For 13 point defects in crystals that contain germanium, the change in volume per atom and substitution energy below were calculated with MACE-MPA-0 in MACE 0.3.16.

| crystal | crystal structure | defect | change in volume (%) | substitution energy (eV) |
|---|---|---|---|---|
| Si5Ge2C | R3m | As-doped, cell of 32 atoms | −0.216 | −0.16 |
| Ru4SiGe3 | R3 | Ga-doped, cell of 32 atoms | 0.260 | 0.54 |
| Si3Ge3N8 | C2 | B-doped, cell of 28 atoms | −3.012 | 2.16 |
| Si3GeO8 | R-3 | Sb-doped, cell of 24 atoms | 7.587 | 4.41 |
| Si3GeC | Cm | B-doped, cell of 30 atoms | 0.893 | −0.44 |
| Si2GeSn | R3m | Sb-doped, cell of 28 atoms | −0.025 | 0.25 |
| V3Ge | Pm-3n | Sb-doped, cell of 32 atoms | 1.896 | 0.94 |
| Pd6Si2Ge | P-62m | As-doped, cell of 27 atoms | 1.238 | 0.65 |
| Si2GeN4 | P2_1/m | Se-doped, cell of 28 atoms | 3.375 | 3.77 |
| Si3Ge11 | R3m | P-doped, cell of 42 atoms | −0.372 | −0.03 |
| WSiGe | I4mm | Bi-doped, cell of 27 atoms | 2.485 | 3.01 |
| GeSnC2 | P3m1 | Ga-doped, cell of 32 atoms | −0.221 | 0.23 |
| FeGe | P2_13 | Sb-doped, cell of 32 atoms | 1.572 | 0.84 |

Crystals with a higher substitution energy mostly have a larger change in volume per atom. B-doped Si3Ge3N8 breaks this tendency: its substitution energy is higher than that of B-doped Si3GeC (2.16 eV against −0.44 eV), yet its change in volume per atom is smaller (−3.012 % against 0.893 %). At 4.41 eV, the substitution energy of Sb-doped Si3GeO8 is the highest. At −0.44 eV, that of B-doped Si3GeC is the lowest. Those that contain carbon, 3 in all, average −0.12 eV in substitution energy. The remaining crystals average 1.65 eV. Neutral defects only, with energies for exchange of atoms with the pure elements.